### Calculated change in volume per atom, distance to the site's neighbours and maximum gap near the Fermi level of point defects in crystals that contain nitrogen

Using VASP 6.6.1 with PBE, the change in volume per atom, distance to the site's neighbours and maximum gap near the Fermi level were calculated for 14 point defects in crystals that contain nitrogen, and the results are collected below.

| crystal | crystal structure | defect | change in volume (%) | mean distance to neighbours (Å) | max. gap near the Fermi level (eV) |
|---|---|---|---|---|---|
| BN | zinc blende | Al-doped, cell of 54 atoms | 2.7 | 1.7572 | 4.3 |
| ScAlN2 | P3m1 | Ca-doped, cell of 36 atoms | 1.7 | 2.2435 | 2.7 |
| ScInN2 | C2 | Zr-doped, cell of 36 atoms | 0.6 | 2.2645 | 1.6 |
| ScGaN2 | R-3m | S-doped, cell of 28 atoms | 4.6 | 2.4461 | 1.6 |
| AlGa2N3 | Cm | 16.7% S | 13.4 | 2.3201 | 1.5 |
| Si3GeSn2N8 | Imm2 | Ga-doped, cell of 28 atoms | 2.2 | 2.0045 | 1.2 |
| GaN | zinc blende | P-doped, cell of 32 atoms | 4.0 | 2.2358 | 1.1 |
| YSc2InN4 | I4/mmm | Ga-doped, cell of 32 atoms | 0.0 | 2.3400 | 0.9 |
| B6PN5 | Cm | S-doped, cell of 36 atoms | 3.8 | 1.8686 | 0.8 |
| Al3InN4 | P3m1 | 8.33% Si | 0.1 | 1.8166 | 0.8 |
| AlGaIn2N4 | I-4 | Cd-doped, cell of 32 atoms | 2.4 | 2.2250 | 0.7 |
| Sc3AlN4 | R-3m | 8.33% Cd | 1.2 | 2.3547 | 0.7 |
| Ta3Al3N8 | R-3m | C-doped, cell of 28 atoms | 0.9 | 2.1124 | 0.3 |
| YSc4N5 | Immm | Pb-doped, cell of 30 atoms | 2.6 | 2.4852 | 0.2 |

The largest maximum gap near the Fermi level in the table belongs to Al-doped BN (4.3 eV). The smallest belongs to Pb-doped YSc4N5 (0.2 eV). For these crystals, change in volume per atom and maximum gap near the Fermi level vary largely independently of one another.